## Distance to the site's neighbours and change in volume per atom of point defects in crystals that contain chlorine: calculated values

The table lists the distance to the site's neighbours and change in volume per atom of 18 point defects in crystals that contain chlorine. I calculated all values with PET-OMat-S+D3(BJ) in UPET.

```
crystal      crystal structure                                              defect  mean distance to neighbours (Å)  change in volume (%)
BaCl2                     Pnma                                            12.5% Te                           3.6983                 7.594
K2NaCl3                  P-3m1  8.33% Se, +1.5% biaxial strain in the (0001) plane                           3.2111                 3.098
AlClO                     Pmmn                           N-doped, cell of 24 atoms                           1.8999                 2.221
HfCl4                     P2/c                           S-doped, cell of 30 atoms                           2.4483                 1.371
KCl                  rock salt                           S-doped, cell of 32 atoms                           3.0898                 1.249
RbK2Cl3                 I4/mmm                          Br-doped, cell of 30 atoms                           3.2816                 1.085
As4P3Cl3                    Pc                          Sb-doped, cell of 40 atoms                           2.6556                 0.964
Cs2YAgCl6                Fm-3m                          Se-doped, cell of 30 atoms                           2.6424                 0.860
Cs2AgSbCl6               Fm-3m                          Br-doped, cell of 30 atoms                           2.7843                 0.857
MgCl2                CdI2 type                          Ga-doped, cell of 27 atoms                           2.5875                 0.784
CaCl2                 fluorite                          Br-doped, cell of 48 atoms                           2.9785                 0.662
RbCl                      Cmmm   12.5% Ba, −1.2% biaxial strain in the (110) plane                           3.2958                 0.231
AgBiSCl2                  Cmcm                          Sn-doped, cell of 30 atoms                           2.9864                −0.474
Ba2Zr6BCl17               I4/m                           S-doped, cell of 26 atoms                           2.4628                −0.492
BeCl2                     Ibam                                              25% Se                           2.1910                −0.660
K5BrCl4                   R-3m                                              20% Sr                           3.1838                −1.300
CuBiSCl2                  Cmcm                                            16.7% Zr                           2.6635                −1.432
Mg4AsBr3Cl2              P-62m                                              25% Cu                           2.5667                −2.316
```

Across the table, the distance to the site's neighbours and the change in volume per atom vary without a clear pattern between them.